**Point defects in crystals that contain tantalum: substitution energy, density of states near the Fermi level, change in volume per atom and distance to the site's neighbours**

In the following table, 9 point defects in crystals that contain tantalum are compared by their substitution energy, density of states near the Fermi level, change in volume per atom and distance to the site's neighbours. These values come from calculations with PBEsol in VASP.

| crystal | crystal structure | defect | substitution energy (eV) | DOS within 0.4 eV of the Fermi level (states/eV per atom) | change in volume (%) | mean distance to neighbours (Å) |
|---|---|---|---|---|---|---|
| TaMoN | P4/nmm | V-doped, cell of 24 atoms | 0.445 | 0.32 | -1.2 | 2.158 |
| Ta3Al5 | P4/mmm | Ga-doped, cell of 32 atoms | 0.053 | 0.44 | 0.0 | 2.832 |
| Zr3TaAl2C2 | P3m1 | O-doped, cell of 32 atoms | -3.922 | 0.36 | -1.1 | 2.269 |
| HfTaMoSi6 | P2 | W-doped, cell of 36 atoms | 0.637 | 0.29 | -0.6 | 2.676 |
| TaWMo2 | Heusler | Hf-doped, cell of 32 atoms | 0.517 | 0.51 | 0.8 | 2.799 |
| YTaW4 | F-43m | Nb-doped, cell of 24 atoms | 0.034 | 0.48 | 0.1 | 3.182 |
| Ta2C | CdI2 type | V-doped, cell of 27 atoms | 0.495 | 0.32 | -1.0 | 2.091 |
| TaRu | R-3m | Ti-doped, cell of 32 atoms | -0.599 | 1.08 | -0.3 | 2.792 |
| Ta4SeS | P4mm | Br-doped, cell of 24 atoms | 1.527 | 0.53 | 14.3 | 3.108 |

The density of states near the Fermi level and the change in volume per atom seem to follow each other: in most cases, a crystal with a higher density of states near the Fermi level also has a larger change in volume per atom. O-doped Zr3TaAl2C2 departs from this tendency: its density of states near the Fermi level is higher than that of W-doped HfTaMoSi6 (0.36 states/eV per atom against 0.29 states/eV per atom), yet its change in volume per atom is smaller (-1.1 % against -0.6 %). The highest density of states near the Fermi level is found for Ti-doped TaRu and the lowest for W-doped HfTaMoSi6, with values of 1.08 states/eV per atom and 0.29 states/eV per atom.

Here the defects carry no charge, and the energies assume that atoms are exchanged with the pure elements.